This table covers 9 crystals of space group P-3m1. The elastic constant C12 and transverse speed of sound shown for each were calculated with PBEsol, with VASP 6.6.1 as the code.

| crystal | C12 (GPa) | transverse speed of sound (km/s) |
|---|---|---|
| HfTi2N3 | 141.8 | 4.60 |
| HfMo2C3 | 169.1 | 3.77 |
| HfTaC2 | 132.3 | 3.62 |
| Ce2TiO6 | 144.7 | 3.52 |
| AlCo2Ge2 | 92.4 | 3.17 |
| BaCd2P2 | 33.6 | 2.48 |
| Y2S3 | 67.5 | 2.13 |
| Cd3TeSe2 | 47.5 | 1.95 |
| Ga2PbH2 | 54.3 | 1.81 |

Looking at the transverse speed of sound, HfTi2N3 comes out on top with 4.60 km/s, and Ga2PbH2 comes last with 1.81 km/s. The elastic constant C12 and the transverse speed of sound mostly move together here. A crystal with a higher elastic constant C12 usually also has a higher transverse speed of sound. The trend does not hold for Ga2PbH2 and BaCd2P2. The elastic constant C12 is 54.3 GPa for Ga2PbH2 and 33.6 GPa for BaCd2P2, while the transverse speed of sound is 1.81 km/s for Ga2PbH2, which is lower than the 2.48 km/s of BaCd2P2. Among the 3 crystals that contain hafnium, the mean transverse speed of sound comes to 4.00 km/s. The other crystals reach a mean of 2.51 km/s.